Minimum optical phonon frequency, volume per atom and maximum zone-centre phonon frequency without LO shift of crystals of four elements: calculated values

Calculations with PET-MAD-S 1.6+D3(BJ) in UPET 0.3.1 gave the minimum optical phonon frequency, volume per atom and maximum zone-centre phonon frequency without LO shift of 9 crystals of four elements, which the table reports.

```
crystal            min. optical phonon at Γ (cm⁻¹)  volume per atom (Å³)  max. phonon at Γ, no LO shift (cm⁻¹)
BeAl2P2S (P-6m2)                               -64                  18.4                                 898.2
Bi2Sb4Te7Se2 (Cm)                               37                  32.2                                 180.6
NaLiSb2F12 (R-3m)                              -57                  16.1                                 709.0
AlInAsP (R3m)                                   72                  23.9                                 377.2
GaIn3TeSe3 (P3m1)                               18                  29.4                                 258.4
MgCdHgS3 (P3m1)                                 19                  24.3                                 388.0
ScAg2AsS4 (P2/m)                              -102                  19.0                                 297.5
GeSn2Se4S2 (Cm)                                 51                  23.9                                 322.1
Sc2GaB3N6 (Cm)                                -101                  10.0                                1232.1
```

The maximum zone-centre phonon frequency without LO shift and the volume per atom tend to move in opposite directions: where the maximum zone-centre phonon frequency without LO shift is higher, the volume per atom is mostly smaller. The tendency does not hold for MgCdHgS3 compared with ScAg2AsS4. Although the maximum zone-centre phonon frequency without LO shift of MgCdHgS3 is higher, at 388.0 cm⁻¹ against 297.5 cm⁻¹, its volume per atom of 24.3 Å³ is larger than the 19.0 Å³ of ScAg2AsS4. Bi2Sb4Te7Se2 shows the largest volume per atom in the table, 32.2 Å³. The smallest volume per atom, 10.0 Å³, belongs to Sc2GaB3N6. A mean volume per atom of 28.5 Å³ is found for the 3 crystals that contain selenium, compared with 18.6 Å³ for the rest. In the table of phonon frequencies, a negative value stands for an imaginary mode. Such a mode shows that the structure is unstable as given. Calculations of this kind do not show whether all of these crystals can be made. Some exist only on paper.